Calculated minimum direct gap and mean nearest-neighbour distance for crystals of four elements

For 13 crystals of four elements, the minimum direct gap and mean nearest-neighbour distance were calculated with PBE, using CP2K. The results are collected in the table that follows. Unlike the other columns, the mean atomic mass was not calculated but derived from each formula.

```
crystal	structure	minimum direct gap (eV)	mean atomic mass (u)	mean nearest-neighbour distance (Å)
La2LuYO6	Cm	4.099	63.8	2.30
LaLuAl2O6	I-42m	3.815	46.4	2.01
BaZr3Pb2O9	Amm2	3.356	64.6	2.16
Si2SnCO8	Immm	2.400	26.2	1.70
Ge4SN4O	Cm	2.249	39.5	1.87
Sc2TaNbO8	Immm	2.203	41.0	2.00
MgMoPb2O6	I4/m	1.980	63.1	2.10
Cd2ClOF	Cmme	0.962	59.1	2.31
YSc2Al3N6	C2/m	0.833	28.7	2.08
Ru2Sb2TeS	P2_1	0.764	100.9	2.52
AlCuW2O8	P2	0.748	48.9	1.88
AlInAsP	Pmn2_1	0.652	61.9	2.48
GeSnTeSe	P1	0.217	99.5	2.76
```

There is a general tendency for the mean nearest-neighbour distance to be larger where the mean atomic mass is higher. The tendency does not hold everywhere. For BaZr3Pb2O9, the mean atomic mass is 64.6 u, above the 61.9 u of AlInAsP, but the mean nearest-neighbour distance of BaZr3Pb2O9, 2.16 Å, is smaller than that of AlInAsP, 2.48 Å. The largest mean nearest-neighbour distance in the table belongs to GeSnTeSe (2.76 Å), the smallest to Si2SnCO8 (1.70 Å).